## Calculated formation energy and volume per atom of crystals that contain cobalt

Calculations with MACE-MPA-0 in MACE gave the formation energy and volume per atom of the 7 crystals that contain cobalt shown below.

| crystal | structure | formation energy (eV/atom) | volume per atom (Å³) |
|---|---|---|---|
| ZrCo2H4 | I4_1/a | -0.268 | 7.575 |
| ZrCoSi2Ge2 | C2 | -0.118 | 15.619 |
| Al5Co | P2/m | -0.109 | 14.614 |
| Co3N | P6_322 | 0.036 | 9.419 |
| Co7W | Pmm2 | 0.061 | 11.389 |
| InFeCo4NiSb | R3m | 0.079 | 13.056 |
| CoRu2 | CdI2 type | 0.172 | 13.140 |

Knowing the volume per atom of a crystal in this table says little about its formation energy. At the two ends of the range in formation energy stand CoRu2, with 0.172 eV/atom, and ZrCo2H4, with -0.268 eV/atom.